# Formation energy and band gap of crystals of space group Cm

The table below collects the formation energy and band gap for 15 crystals of space group Cm, computed with PBE+D3(BJ) in VASP 6.6.1. The mean atomic mass column isn't a calculated result, since it simply follows from the formula.

```
crystal         formation energy (eV/atom)  band gap (eV)  mean atomic mass (u)
AlSb2AsP2                           0.0614          0.260                  67.9
Al4Ga2Tl6Se9S3                     −0.3610          0.384                  95.0
AlGa2In3Se3S3                      −0.5768          0.811                  70.3
Ga4In2Se3S3                        −0.5847          0.862                  70.1
ScNb2InSe4S4                       −0.9250          0.000                  65.8
TaNbWSe2S4                         −0.9767          0.000                  82.7
Nb2Br7Cl                           −1.1556          0.787                  78.1
Hf3Ta2Se8S2                        −1.1661          0.000                 106.2
ScCuI3Br                           −1.1785          0.442                  94.9
ZrHf3Te4S4                         −1.2393          0.000                 105.4
MgHgBr2Cl2                         −1.2404          2.077                  75.9
Zr2Se3S                            −1.4221          0.181                  75.2
Hf2TaSeS5                          −1.4242          0.000                  86.4
ZrHf2Nb2S10                        −1.4432          0.000                  63.6
ZrHf3Se2S6                         −1.5938          0.401                  81.4
```

Here the band gap doesn't say much about the formation energy, and the two don't line up in any clear way. The 3 crystals that contain bromine have a mean band gap of 1.102 eV, and the rest a mean of 0.242 eV.